I ran PET-OMAD-S calculations in UPET 0.3.1 for 8 crystals of space group Pmn2_1 that contain carbon. The table gives the resulting lattice parameter a and longitudinal speed of sound for each of them.

| crystal | a (Å) | longitudinal speed of sound (km/s) |
|---|---|---|
| NbWC | 3.03 | 5.929 |
| Ge3C | 3.52 | 5.608 |
| Ta2Nb2TeC2S | 3.10 | 5.901 |
| WMoC | 2.99 | 6.066 |
| Ge7C | 3.80 | 4.964 |
| VWC | 2.94 | 6.244 |
| GePb2C | 3.94 | 3.196 |
| GeSn2C | 3.81 | 4.560 |

The highest longitudinal speed of sound in the table belongs to VWC (6.244 km/s), the lowest to GePb2C (3.196 km/s). If I sort the table by longitudinal speed of sound, the lattice parameter a values come out in exactly the opposite order, with no exception. A mean longitudinal speed of sound of 4.582 km/s holds for the 4 crystals that contain germanium, and one of 6.035 km/s for all others.